SevenNet calculations at the SevenNet-l3i5 level supplied the Young's modulus, density and longitudinal speed of sound of the 13 crystals that contain silicon collected here.

```
crystal,structure,Young's modulus (GPa),density (g/cm³),longitudinal speed of sound (km/s)
NiPtRu2Si8,R3m,53.50,6.36,5.3
Ru4Si3Ge,R3,139.75,8.50,4.9
HfSiGeSnO8,Imm2,288.38,6.79,7.4
LaYSi2O7,C2/c,118.28,4.20,6.6
Pd4Pt2Si2Ge,Amm2,88.72,11.59,4.3
Mg2ZnSi2GeP6,Cm,48.82,2.75,5.4
LuScSi2O7,C2,176.64,4.79,7.1
MoSiC2,P6_3mc,178.06,5.33,8.2
HfSi2Ge2Sn3O16,C2,133.22,6.59,6.1
LuYSi2O7,C2/c,162.50,4.99,6.8
Si5SnC6,P31m,296.99,4.08,9.4
Si7Sn5,P3m1,68.67,4.14,4.7
Ni6Ru2Si3Ge,Pm,128.83,8.21,5.5
```

A higher Young's modulus generally goes with a higher longitudinal speed of sound here, although individual crystals may not follow it. The rule does not hold for every pair. Ru4Si3Ge has a higher Young's modulus than LaYSi2O7 (139.75 GPa against 118.28 GPa), yet a lower longitudinal speed of sound (4.9 km/s against 6.6 km/s). The highest Young's modulus in the table belongs to Si5SnC6, at 296.99 GPa, and the lowest Young's modulus to Mg2ZnSi2GeP6, at 48.82 GPa. Those that contain tin, 4 in all, reach a mean Young's modulus of 196.81 GPa, while the remaining crystals average 121.68 GPa.